Longitudinal speed of sound, transverse speed of sound, shear modulus and minimum optical phonon frequency across crystals that contain tellurium

The 8 crystals that contain tellurium in the table below are compared by their longitudinal speed of sound, transverse speed of sound, shear modulus and minimum optical phonon frequency. Every entry is a calculated value, obtained with PET-MAD-S 1.6 as implemented in UPET 0.3.1.

| crystal | longitudinal speed of sound (km/s) | transverse speed of sound (km/s) | shear modulus (GPa) | min. optical phonon at Γ (cm⁻¹) |
|---|---|---|---|---|
| Sc5GeTe4 (I4/m) | 4.5 | 2.52 | 35 | 61.05 |
| Zn3Te2S (Cm) | 4.1 | 2.22 | 26 | 50.55 |
| Mg2Zn2TeSe3 (Cm) | 4.2 | 2.19 | 21 | 48.62 |
| NbRe3Te4S4 (R3m) | 3.5 | 1.79 | 26 | 88.90 |
| MgPb3Te2Se2 (R3m) | 3.1 | 1.68 | 21 | 34.33 |
| ZrWTe4 (Pc) | 3.6 | 1.64 | 21 | 27.24 |
| Cd4TeSe2S (Cm) | 3.5 | 1.63 | 14 | 30.48 |
| RbTlTe (Pnma) | 1.9 | 0.99 | 5 | 17.16 |

Among these crystals, NbRe3Te4S4 has the highest minimum optical phonon frequency, at 88.90 cm⁻¹, and RbTlTe the lowest, at 17.16 cm⁻¹. Crystals with a higher minimum optical phonon frequency tend, on the whole, to have a higher shear modulus as well. One departure from the rule concerns NbRe3Te4S4 and Sc5GeTe4. Although NbRe3Te4S4 has the higher minimum optical phonon frequency (88.90 cm⁻¹, compared with 61.05 cm⁻¹), its shear modulus of 26 GPa is lower than the 35 GPa of Sc5GeTe4.